Calculated values only: lattice parameter a and band gap of 13 crystals of space group P3m1 that contain sulfur, obtained with GPAW at the PBEsol+D3(BJ) level. Measured band gaps are usually larger than those from PBEsol+D3(BJ).

| crystal | a (Å) | band gap (eV) |
|---|---|---|
| Ga2SeS | 3.6417 | 1.0 |
| Zn3BeS4 | 3.6571 | 2.7 |
| Ga8Se5S3 | 3.6601 | 0.9 |
| Ga4TeSeS2 | 3.7206 | 0.2 |
| Al4TeSe2S | 3.7262 | 0.3 |
| Ga8Te2Se3S3 | 3.7418 | 0.5 |
| BeCdSeS | 3.7435 | 1.0 |
| Zn3HgS4 | 3.8136 | 0.9 |
| Zn2SeS | 3.8434 | 1.5 |
| MgZn2SeS2 | 3.8809 | 1.8 |
| CaZn2SeS2 | 3.9555 | 1.7 |
| Zn4TeSe2S | 3.9584 | 0.4 |
| NaLiS2 | 4.1118 | 1.0 |

Plotted against each other, band gap and lattice parameter a show no clear pattern for these crystals. Of all entries, Zn3BeS4 has the largest band gap (2.7 eV) and Ga4TeSeS2 the smallest (0.2 eV). The 4 crystals that contain tellurium have a mean band gap of 0.3 eV. The others average 1.4 eV.